Formation energy, density and mean nearest-neighbour distance of crystals that contain hafnium

For 11 crystals that contain hafnium the calculated formation energy, density and mean nearest-neighbour distance are given below. The calculations used TM and were run in VASP. The mean atomic mass is not a calculated result. It follows directly from the formula.

```
crystal            formation energy (eV/atom)  density (g/cm³)  mean nearest-neighbour distance (Å)  mean atomic mass (u)
HfTiO4 (I4_1md)                         -3.34            6.983                                1.978                    48
Ba2ScHfO6 (Fm-3m)                       -3.25            6.756                                2.253                    59
Hf2N2O (I4/mmm)                         -2.21            7.762                                2.019                    80
ZrHfTiN3 (Imm2)                         -1.84            8.978                                2.200                    60
ZrHf3CN3 (Amm2)                         -1.72           11.964                                2.256                    85
Hf3Ta5N8 (Amm2)                         -1.41           14.801                                2.213                    97
Hf5Se4 (I4/m)                           -1.04           10.833                                2.739                   134
Hf3C2 (R-3m)                            -0.90           12.707                                2.250                   112
HfTaIr6 (Fm-3m)                         -0.75           21.089                                2.761                   189
HfTaSi (P4/nmm)                         -0.74           12.274                                2.705                   129
HfBe2 (P6/mmm)                          -0.19            8.491                                2.336                    66
```

Crystals with a higher formation energy tend to have a larger mean nearest-neighbour distance as well, though not in every case. The tendency does not hold for ZrHfTiN3 and Ba2ScHfO6. Although ZrHfTiN3 has the higher formation energy, -1.84 eV/atom compared with -3.25 eV/atom, its mean nearest-neighbour distance of 2.200 Å is smaller than the 2.253 Å of Ba2ScHfO6. The highest formation energy in the table belongs to HfBe2 (-0.19 eV/atom), the lowest to HfTiO4 (-3.34 eV/atom).